We calculated the mean nearest-neighbour distance and formation energy of 12 crystals that contain cobalt with PBEsol in the unnamed plane-wave code and give the results in the table. Unlike the other columns, the mean atomic mass comes from the formula, not from the calculations.

| crystal | structure | mean nearest-neighbour distance (Å) | mean atomic mass (u) | formation energy (eV/atom) |
|---|---|---|---|---|
| NaCoO2 | R-3m | 2.022 | 28 | −1.367 |
| Nb3Co2Cu | P4/mmm | 2.645 | 77 | −0.027 |
| Li2FeCoO4 | I-4m2 | 1.913 | 24 | −1.508 |
| Co6MoSi6 | P6/mmm | 2.343 | 48 | −0.572 |
| GdCo4Ni | Cmmm | 2.447 | 75 | −0.104 |
| Co3Ir2Si10 | C2/m | 2.299 | 56 | −0.554 |
| Co3Pt3Mo2 | Pmmm | 2.594 | 119 | −0.078 |
| Mn4FeCo3 | P4/mmm | 2.422 | 57 | 0.044 |
| CoB | Pnma | 1.952 | 35 | −0.482 |
| ZrTiCo2As2 | P-4m2 | 2.439 | 68 | −0.903 |
| Al4Co3Ni4 | P3m1 | 2.361 | 47 | −0.335 |
| Co3Rh | Cu3Au type | 2.523 | 70 | 0.069 |

As a tendency, the crystals with the larger mean nearest-neighbour distances are also those with the higher mean atomic masses, with some exceptions. Compare Al4Co3Ni4 and Co3Ir2Si10: the mean nearest-neighbour distance is 2.361 Å for Al4Co3Ni4 and 2.299 Å for Co3Ir2Si10, while the mean atomic mass is 47 u and 56 u. So here the larger mean nearest-neighbour distance goes with the lower mean atomic mass. The mean nearest-neighbour distance ranges from 1.913 Å for Li2FeCoO4 up to 2.645 Å for Nb3Co2Cu.